For 9 crystals of space group P6_3/mmc, the table gives the densities of states near the Fermi level as calculated with PBE in FLEUR MaX-R8.1. All structures come from a prior relaxation with r2SCAN. The mean atomic mass needs no calculation, since the formula fixes it.

```
crystal,mean atomic mass (u),DOS within 0.2 eV of the Fermi level (states/eV per atom)
LiZn3,50.77,0.245
TiGe,60.25,0.283
Al2Re,80.06,0.364
Ga2Re,108.55,0.368
ReC2,70.08,0.405
BaTiTe3,113.60,0.441
MoAs,85.44,0.503
TlSe,141.68,0.512
TaP,105.96,0.596
```

TaP shows the highest density of states near the Fermi level in the table, at 0.596 states/eV per atom, while LiZn3 has the lowest, at 0.245 states/eV per atom. In most cases, a higher mean atomic mass goes together with a higher density of states near the Fermi level. One departure is seen for Ga2Re, whose mean atomic mass of 108.55 u is higher than the 85.44 u of MoAs, while its density of states near the Fermi level of 0.368 states/eV per atom is lower than the 0.503 states/eV per atom of MoAs.